### Computed effective electron mass, mean nearest-neighbour distance, band gap and formation energy of crystals of space group P2_1/c

The table below lists the effective electron mass, mean nearest-neighbour distance, band gap and formation energy of 6 crystals of space group P2_1/c. I calculated all values with r2SCAN+rVV10 in VASP.

```
crystal  electron mass (mₑ)  mean nearest-neighbour distance (Å)  band gap (eV)  formation energy (eV/atom)
Pb3O4                   1.0                                2.184           2.38                       -1.18
PbHCl2                  0.7                                1.981           1.02                       -0.69
Sn3O4                   0.5                                2.070           2.04                       -1.68
GeSnS2                  0.3                                2.477           1.26                       -0.44
ZnPb2H6                 0.3                                1.818           1.11                        0.33
Ge2SeS                  0.3                                2.458           1.11                       -0.26
```

A higher formation energy usually goes with a smaller effective electron mass here. Pb3O4 and Sn3O4 go against this: with -1.18 eV/atom against -1.68 eV/atom, Pb3O4 has the higher formation energy, while its effective electron mass (1.0 mₑ) is larger than that of Sn3O4 (0.5 mₑ). The highest formation energy in the table belongs to ZnPb2H6, at 0.33 eV/atom, and the lowest to Sn3O4, at -1.68 eV/atom.